Calculated values of minimum direct gaps for crystals that contain sulfur

The minimum direct gaps shown in the table for 17 crystals that contain sulfur are not measured but computed, using G0W0@PBEsol as implemented in VASP. The structures used here were not relaxed with the same method but had been relaxed beforehand with PBE+D3(BJ). Mean atomic mass is included for comparison, but it comes from the formula and not from the calculations.

```
crystal    structure  mean atomic mass (u)  minimum direct gap (eV)
BiSbTe2S         R3m                 123.6                      0.7
ZrPtS4          P2/m                  69.1                      1.3
SnSO           P-4m2                  55.6                      1.4
SnSeS          P-3m1                  76.6                      1.7
Sn2SeS3           Pm                  68.8                      1.7
HfSnSe3S        P3m1                  94.4                      1.8
PtSnS4         P-3m1                  73.7                      1.9
Hf2Se3S         P3m1                 104.3                      2.1
Al4TeSe2S       P3m1                  53.2                      2.3
Ga4SeS3         P3m1                  56.8                      2.3
ZrSO           P-4m2                  46.4                      2.4
NbS2Cl2         C2/m                  45.6                      2.5
GaS            P-6m2                  50.9                      2.5
HfSO           P-4m2                  75.5                      2.9
SiS2        P4_2/nmc                  30.7                      3.2
Al4Se3S         P3m1                  47.1                      3.2
SiS2           I-42d                  30.7                      4.1
```

The table suggests that the minimum direct gap runs against the mean atomic mass, so that a higher mean atomic mass generally goes along with a smaller minimum direct gap. A counterexample is provided by Hf2Se3S, whose mean atomic mass of 104.3 u is higher than the 69.1 u of ZrPtS4, while its minimum direct gap (2.1 eV) is nevertheless larger than the 1.3 eV of ZrPtS4. The minimum direct gap ranges from 0.7 eV for BiSbTe2S up to 4.1 eV for SiS2 (I-42d), so these two crystals mark the smallest and the largest minimum direct gap in the table. A mean minimum direct gap of 1.7 eV is found for the 5 crystals that contain tin, against 2.5 eV for all the rest.